Calculated density of states near the Fermi level and distance to the site's neighbours of point defects in crystals that contain hafnium

For 9 point defects in crystals that contain hafnium, the density of states near the Fermi level and distance to the site's neighbours given below were calculated at the r2SCAN level using VASP 6.6.1.

\begin{tabular}{lrrrr}
\hline
crystal & crystal structure & defect & DOS within 0.4 eV of the Fermi level (states/eV per atom) & mean distance to neighbours (Å) \\
\hline
HfMo2 & cubic Laves & 12.5\% Sc & 0.6 & 3.168 \\
Hf5Ge3 & P6\_3/mcm & 10\% Ti & 0.5 & 2.758 \\
Zr5HfN6 & P-6m2 & 16.7\% B & 0.3 & 2.336 \\
Hf2Ta2CN3 & P-6m2 & W-doped, cell of 32 atoms & 0.3 & 2.279 \\
Zr2HfCN2 & P3m1 & H-doped, cell of 24 atoms & 0.3 & 2.346 \\
HfN & NiAs type & 25\% Zr, −3\% biaxial strain in the (0001) plane & 0.3 & 2.266 \\
HfTaC2 & P4/mmm & 6.25\% N & 0.2 & 2.324 \\
HfTiC2 & R-3m & 25\% Nb & 0.2 & 2.244 \\
HfB2 & P6/mmm & Ga-doped, cell of 24 atoms & 0.1 & 1.987 \\
\hline
\end{tabular}

The distance to the site's neighbours ranges from 1.987 Å for Ga-doped HfB2 to 3.168 Å for HfMo2 with 12.5% Sc. In general, the distance to the site's neighbours is larger where the density of states near the Fermi level is higher, although the trend is not strict. The tendency does not hold for HfN with 25% Zr and HfTaC2 with 6.25% N. Although HfN with 25% Zr has a higher density of states near the Fermi level (0.3 states/eV per atom, against 0.2 states/eV per atom for HfTaC2 with 6.25% N), its distance to the site's neighbours of 2.266 Å is smaller than the 2.324 Å of HfTaC2 with 6.25% N.